Computed distance to the site's neighbours, density of states near the Fermi level and change in volume per atom of selected point defects in crystals that contain germanium

The table lists the distance to the site's neighbours, density of states near the Fermi level and change in volume per atom of 9 point defects in crystals that contain germanium, calculated with HSE06 in the unnamed plane-wave code.

| crystal | crystal structure | defect | mean distance to neighbours (Å) | DOS within 0.4 eV of the Fermi level (states/eV per atom) | change in volume (%) |
|---|---|---|---|---|---|
| Sc4Ge3 | I-43d | 8.33% Sn | 2.948 | 0.398 | 1.56 |
| Mo3Ge | Pm-3n | Sb-doped, cell of 32 atoms | 2.806 | 0.406 | 1.26 |
| V3Ge | Pm-3n | 8.33% Mo | 2.760 | 0.788 | 0.97 |
| Hf4Co7Ge6 | Im-3m | 7.14% Ni | 2.501 | 0.364 | 0.55 |
| BaMgAgGe2 | I-4m2 | As-doped, cell of 25 atoms | 2.779 | 0.214 | 0.05 |
| BeCu2GeSe4 | I-42m | As-doped, cell of 32 atoms | 2.344 | 0.135 | −0.17 |
| Si6GeC | R3m | P-doped, cell of 32 atoms | 2.072 | 0.092 | −0.26 |
| Cu3Ge | P6_3/mmc | Ni-doped, cell of 24 atoms | 2.596 | 0.241 | −0.87 |
| Hf5Ge3 | P6_3/mcm | 10% Ti | 2.762 | 0.374 | −1.91 |

P-doped Si6GeC sits at the bottom in distance to the site's neighbours with 2.072 Å. Sc4Ge3 with 8.33% Sn sits at the top with 2.948 Å. In most cases, the distance to the site's neighbours is larger where the density of states near the Fermi level is higher. Compare V3Ge with 8.33% Mo and Sc4Ge3 with 8.33% Sn: density of states near the Fermi level 0.788 states/eV per atom against 0.398 states/eV per atom, distance to the site's neighbours 2.760 Å against 2.948 Å. Despite the higher density of states near the Fermi level, V3Ge with 8.33% Mo has the smaller distance to the site's neighbours.